The table below lists the Poisson's ratio, shear modulus and elastic constant C12 of 6 crystals that contain zirconium, calculated with PET-OMAD-S+D3(BJ) in UPET 0.3.1. The column with the mean atomic mass is derived from the formula, not from the calculated results.

```
crystal                Poisson's ratio  shear modulus (GPa)  C12 (GPa)  mean atomic mass (u)
Zr3Si3N8 (P-6)                  0.3864                17.74      69.94                  33.6
ZrSiC2 (R3m)                    0.3520                54.71      91.89                  35.8
ZrRhAs (half-Heusler)           0.3408                64.57     148.63                  89.7
Zr2SiN4 (I-42d)                 0.3108                80.44     142.97                  38.1
ZrO2 (P4_2/nmc)                 0.2943                91.53     212.63                  41.1
ZrSi5C6 (P31m)                  0.2527               121.20     152.14                  25.3
```

In terms of Poisson's ratio, Zr3Si3N8 comes out on top with 0.3864, and ZrSi5C6 at the bottom with 0.2527. The order of the crystals by Poisson's ratio is the exact reverse of their order by shear modulus.